Listing of formation energy, mean nearest-neighbour distance and density for crystals that contain scandium

Runs with SevenNet-0 in SevenNet give the formation energy, mean nearest-neighbour distance and density of 13 crystals that contain scandium shown below. The calculations do not produce the mean atomic mass. The formula determines it.

```
crystal             formation energy (eV/atom)  mean nearest-neighbour distance (Å)  density (g/cm³)  mean atomic mass (u)
LaScO3 (R3c)                            −3.560                                2.148             5.58                  46.4
Sc3AlC (Pm-3m)                          −0.658                                2.443             3.14                  34.8
ScZn3 (P6_3/mmc)                        −0.314                                2.773             5.95                  60.3
ScGaN2 (C2/m)                           −1.020                                2.150             5.52                  35.7
CsRbScInF6 (F-43m)                      −3.050                                2.360             3.96                  49.2
Sc3GaO6 (R3)                            −3.124                                2.030             4.35                  30.1
La2ScInO6 (P2_1/c)                      −3.065                                2.191             6.32                  53.4
Cs2Sc2SO3 (R-3m)                        −2.460                                2.472             3.28                  54.5
ScAl3 (Cu3Au type)                      −0.461                                2.912             2.99                  31.5
YScAl2N4 (Cm)                           −1.376                                2.075             4.53                  30.5
ScMn3Fe3Sn6 (P6mm)                      −0.149                                2.739             7.95                  83.8
SrSc2SnO6 (R32)                         −2.723                                2.048             4.85                  39.2
ScHfGa4 (Pmma)                          −0.458                                2.631             7.82                  83.7
```

At the top in mean nearest-neighbour distance stands ScAl3 with 2.912 Å, at the bottom Sc3GaO6 with 2.030 Å. Crystals with a higher formation energy tend to have a larger mean nearest-neighbour distance as well. Not every pair follows the rule. The formation energy of YScAl2N4 is higher than that of CsRbScInF6, −1.376 eV/atom against −3.050 eV/atom, yet its mean nearest-neighbour distance, 2.075 Å, is smaller than that of CsRbScInF6, 2.360 Å. ScGaN2 and Cs2Sc2SO3 likewise go against the tendency. The formation energy of ScGaN2 is higher (−1.020 eV/atom against −2.460 eV/atom), while its mean nearest-neighbour distance is smaller (2.150 Å against 2.472 Å for Cs2Sc2SO3).